Runs in UPET 0.3.1 with PET-MAD-S 1.6 gave the formation energy, shear modulus, bulk modulus and mean nearest-neighbour distance of the 7 crystals that contain zirconium listed in the table.

```json
[
  {"crystal": "Zr2TaAu (Ama2)", "formation energy (eV/atom)": -0.235, "shear modulus (GPa)": 60, "bulk modulus (GPa)": 131, "mean nearest-neighbour distance (Å)": 2.7529},
  {"crystal": "ZrTiSiGe (Pm)", "formation energy (eV/atom)": -0.789, "shear modulus (GPa)": 81, "bulk modulus (GPa)": 126, "mean nearest-neighbour distance (Å)": 2.5816},
  {"crystal": "Zr3Sn3N8 (Imm2)", "formation energy (eV/atom)": -0.831, "shear modulus (GPa)": 94, "bulk modulus (GPa)": 200, "mean nearest-neighbour distance (Å)": 2.1160},
  {"crystal": "ZrHf3SiCN2 (P1)", "formation energy (eV/atom)": -1.263, "shear modulus (GPa)": 100, "bulk modulus (GPa)": 162, "mean nearest-neighbour distance (Å)": 2.1965},
  {"crystal": "ZrTiMo2N4 (Pmm2)", "formation energy (eV/atom)": -1.097, "shear modulus (GPa)": 159, "bulk modulus (GPa)": 244, "mean nearest-neighbour distance (Å)": 2.1517},
  {"crystal": "ZrMo3N4 (P2/m)", "formation energy (eV/atom)": -0.782, "shear modulus (GPa)": 172, "bulk modulus (GPa)": 278, "mean nearest-neighbour distance (Å)": 2.1873},
  {"crystal": "Zr2HfNbN4 (P-6m2)", "formation energy (eV/atom)": -1.805, "shear modulus (GPa)": 174, "bulk modulus (GPa)": 238, "mean nearest-neighbour distance (Å)": 2.2501}
]
```

In most cases, a crystal with a higher shear modulus also showed a higher bulk modulus. One case ran the other way: ZrTiSiGe, with the higher shear modulus (81 GPa against 60 GPa for Zr2TaAu), had a bulk modulus of 126 GPa, lower than the 131 GPa of Zr2TaAu.